### Calculated maximum gap near the Fermi level and maximum shift of a host atom for point defects in crystals that contain strontium

The table below lists 7 point defects in crystals that contain strontium with their maximum gap near the Fermi level and maximum shift of a host atom, all calculated with PBEsol in Quantum ESPRESSO.

| crystal | crystal structure | defect | max. gap near the Fermi level (eV) | max. shift of a host atom (Å) |
|---|---|---|---|---|
| Sr6GaN5 | P6_3/mcm | Cu interstitial, cell of 25 atoms | 0.867 | 0.07 |
| BaSrTi2O6 | R3m | Ti vacancy (site 2 of 2), cell of 29 atoms | 1.053 | 0.41 |
| SrTiO3 | I4/mcm | O vacancy (6-fold site), cell of 39 atoms | 2.246 | 0.16 |
| Sr2ZrTiO6 | I4/m | Zr-on-Ti antisite, cell of 40 atoms | 2.893 | 0.16 |
| Sr2HfO4 | P4_2/ncm | Hf-on-Sr antisite, cell of 28 atoms | 3.018 | 1.26 |
| SrAl2B2O7 | R32 | O vacancy (2-fold site), cell of 35 atoms | 3.681 | 0.31 |
| Sr2TaAlO6 | Fm-3m | Sr vacancy, cell of 39 atoms | 3.803 | 0.07 |

The maximum shift of a host atom does not follow the maximum gap near the Fermi level in any clear way across this table. The maximum gap near the Fermi level ranges from 0.867 eV for the Cu interstitial in Sr6GaN5 up to 3.803 eV for the Sr vacancy in Sr2TaAlO6.